## Crystals of space group I-42m and their elastic constant C12, mean nearest-neighbour distance, elastic constant C11 and elastic constant C33

The table lists the elastic constant C12, mean nearest-neighbour distance, elastic constant C11 and elastic constant C33 of 14 crystals of space group I-42m. All values were calculated with PET-OMat-S in UPET.

```
crystal     C12 (GPa)  mean nearest-neighbour distance (Å)  C11 (GPa)  C33 (GPa)
BeCd3O4         100.4                                1.891     141.15     132.83
Zr2HfSiO8       221.3                                1.899     334.94     323.12
BeHg3O4          92.8                                1.910     122.62     119.70
Al2GaAsN4       120.4                                1.960     200.91     207.14
ZnGa2SnN4       110.6                                2.006     209.86     221.69
Zr2HfNbO8       108.1                                2.063     385.51     253.35
Cr3P            204.7                                2.292     319.66     368.65
Co4PtRuSi6      137.5                                2.328     238.87     210.71
Li2Cu2WS4        33.2                                2.348      73.45      74.10
MgCd2HgS4        46.0                                2.511      65.91      66.80
Mg2GaAgSe4       39.9                                2.514      60.13      56.33
CoCu2GeTe4       33.6                                2.547      51.64      45.38
In2CdSnP4        43.0                                2.561      84.58      83.53
Ga2InCuTe4       35.4                                2.703      42.42      25.01
```

The highest elastic constant C33 in the table is that of Cr3P. The lowest is that of Ga2InCuTe4. The elastic constant C33 and the elastic constant C11 tend to go together. A higher elastic constant C33 mostly comes with a higher elastic constant C11. Cr3P and Zr2HfNbO8 do not fit the tendency. Cr3P has a higher elastic constant C33 (368.65 GPa, against 253.35 GPa for Zr2HfNbO8). Its elastic constant C11 is lower all the same (319.66 GPa, against 385.51 GPa). The 3 crystals that contain copper have a mean elastic constant C33 of 48.16 GPa. The others have a mean of 185.80 GPa.